**A look at Fermi velocity and mean nearest-neighbour distance in crystals of two elements**

The following table brings together 15 crystals of two elements, with Fermi velocity and mean nearest-neighbour distance for each, as calculated with PBE in the program GPAW 26.7.0.

```
crystal,structure,mean Fermi velocity (×10⁵ m/s),mean nearest-neighbour distance (Å)
CaY,CsCl type,2.3,3.5968
YSc,R-3m,2.6,3.4020
Al3In,Cu3Au type,12.2,3.0089
Al2Tl,CdI2 type,11.7,2.9569
GeSb,rock salt,14.0,2.9053
LiCd2,P6/mmm,10.1,2.8966
NbRh3,Cu3Au type,5.0,2.7550
Ir3Mo,Cu3Au type,4.5,2.7451
Pd2Rh,CdI2 type,2.8,2.7386
RhRu,WC type,4.5,2.6794
Nb2Mn,P-3m1,4.7,2.6785
V3Ga,Cmmm,2.7,2.6153
CuRh,Pmma,2.6,2.6100
WP,I4_1md,4.6,2.4692
CoSi,P6_3/mmc,3.3,2.2516
```

CoSi has the smallest mean nearest-neighbour distance in the table (2.2516 Å), and CaY the largest (3.5968 Å). Knowing the mean nearest-neighbour distance of a crystal here says little about its Fermi velocity, as the two do not follow each other in any clear way.